**Crystals of space group I4/mmm that contain oxygen: band gaps**

This entry covers 9 crystals of space group I4/mmm that contain oxygen. Their band gaps were calculated with PW91, using VASP. Before these calculations, each structure had been relaxed with PBE. Mean atomic masses are taken from the formulas.

| crystal | band gap (eV) | mean atomic mass (u) |
|---|---|---|
| Ba2RuO4 | 0.000 | 62.82 |
| CsAgO | 1.459 | 85.59 |
| Li2Nb2PbO7 | 1.488 | 43.24 |
| Hg2MoO4 | 0.000 | 80.16 |
| CrHg2O4 | 0.000 | 73.88 |
| Li2Ta2PbO7 | 2.215 | 57.91 |
| TiHg2O4 | 0.000 | 73.29 |
| Ba2HfO4 | 3.454 | 73.88 |
| Li2PbSb2O7 | 0.310 | 48.05 |

These data show no clear trend of band gap with mean atomic mass. TiHg2O4 and Ba2HfO4 have nearly the same mean atomic mass, at 73.29 u and 73.88 u. Their band gap differs clearly, at 0.000 eV and 3.454 eV.